## Band gap, electron affinity and ionisation energy for films that contain oxygen

For 7 films that contain oxygen, band gap, electron affinity and ionisation energy were calculated with PBE+U, using SIESTA. Atomic positions and cells were first relaxed with PBEsol.

```
crystal	crystal structure	film	band gap (eV)	electron affinity (eV)	ionisation energy (eV)
TiO2(010)	Pbca	4.6 Å	3.782	4.240	8.022
TiGeO4(010)	Cmmm	9.6 Å	1.125	6.157	7.282
AlCoO3(11-20)	R-3	4.8 Å	0.401	5.774	6.174
Sr2HfTiO6(100)	I4/m	8.4 Å	3.259	2.622	5.881
Sr2ZrTiO6(100)	I4/m	8.4 Å	3.209	2.597	5.806
ZrTiO4(100)	C2/m	5.1 Å	2.545	2.933	5.478
Cs2NiO2(110)	I4/mmm	9.2 Å	2.466	1.175	3.641
```

The electron affinity and the ionisation energy tend to rise together: a larger electron affinity mostly comes with a higher ionisation energy. An exception: TiGeO4(010) has a larger electron affinity than TiO2(010) (6.157 eV against 4.240 eV), while its ionisation energy is lower (7.282 eV against 8.022 eV). Of all crystals here, TiGeO4(010) has the largest electron affinity and Cs2NiO2(110) the smallest.